# Crystals of two elements and their calculated volume per atom, maximum zone-centre phonon frequency without LO shift and density

Listed below are the volume per atom, maximum zone-centre phonon frequency without LO shift and density of 16 crystals of two elements. The values were calculated with UPET 0.3.1 at the PET-MAD-S 1.6 level. Unlike the other quantities, the mean atomic mass is fixed by the chemical formula and requires no calculation.

<table>
<tr><th>crystal</th><th>structure</th><th>volume per atom (Å³)</th><th>max. phonon at Γ, no LO shift (cm⁻¹)</th><th>density (g/cm³)</th><th>mean atomic mass (u)</th></tr>
<tr><td>VAu3</td><td>P4/mmm</td><td>16.601</td><td>241.48</td><td>16.051</td><td>160.46</td></tr>
<tr><td>AlIr</td><td>CsCl type</td><td>13.470</td><td>281.26</td><td>13.511</td><td>109.60</td></tr>
<tr><td>TiW</td><td>P2_1/m</td><td>16.219</td><td>250.52</td><td>11.862</td><td>115.85</td></tr>
<tr><td>BeHg2</td><td>Amm2</td><td>21.099</td><td>404.03</td><td>10.761</td><td>136.73</td></tr>
<tr><td>GaCo</td><td>CsCl type</td><td>11.435</td><td>244.07</td><td>9.342</td><td>64.33</td></tr>
<tr><td>GaCu2</td><td>I4/mmm</td><td>12.548</td><td>203.87</td><td>8.682</td><td>65.61</td></tr>
<tr><td>RuC2</td><td>Pmmn</td><td>9.463</td><td>1410.01</td><td>7.317</td><td>41.70</td></tr>
<tr><td>AgI</td><td>rock salt</td><td>29.201</td><td>49.65</td><td>6.675</td><td>117.39</td></tr>
<tr><td>ScSn2</td><td>cubic Laves</td><td>25.335</td><td>203.32</td><td>6.169</td><td>94.13</td></tr>
<tr><td>Ge3Sb5</td><td>P4mm</td><td>28.332</td><td>186.88</td><td>6.056</td><td>103.34</td></tr>
<tr><td>Ti3Cu</td><td>Pm-3n</td><td>15.363</td><td>277.53</td><td>5.598</td><td>51.79</td></tr>
<tr><td>NiSi2</td><td>fluorite</td><td>12.903</td><td>329.21</td><td>4.928</td><td>38.29</td></tr>
<tr><td>SiO2</td><td>P4_2/mnm</td><td>7.792</td><td>931.05</td><td>4.268</td><td>20.03</td></tr>
<tr><td>TiH2</td><td>fluorite</td><td>7.222</td><td>1326.26</td><td>3.823</td><td>16.63</td></tr>
<tr><td>CaAl2</td><td>P6/mmm</td><td>22.460</td><td>347.58</td><td>2.318</td><td>31.35</td></tr>
<tr><td>KCl</td><td>rock salt</td><td>31.074</td><td>146.92</td><td>1.992</td><td>37.27</td></tr>
</table>

Crystals with a higher maximum zone-centre phonon frequency without LO shift tend to show a smaller volume per atom. An exception is provided by CaAl2 and GaCu2: CaAl2 has the higher maximum zone-centre phonon frequency without LO shift (347.58 cm⁻¹ against 203.87 cm⁻¹), yet its volume per atom is larger (22.460 Å³ against 12.548 Å³). A further exception was found for BeHg2 and GaCo. The higher maximum zone-centre phonon frequency without LO shift was obtained for BeHg2 (404.03 cm⁻¹ against 244.07 cm⁻¹), yet its volume per atom (21.099 Å³) is larger than that of GaCo (11.435 Å³). Among the crystals listed, KCl exhibits the largest volume per atom, at 31.074 Å³, while TiH2 exhibits the smallest, at 7.222 Å³. A close match in maximum zone-centre phonon frequency without LO shift between GaCu2 (203.87 cm⁻¹) and ScSn2 (203.32 cm⁻¹) is not reflected in the volume per atom, which amounts to 12.548 Å³ and 25.335 Å³, respectively.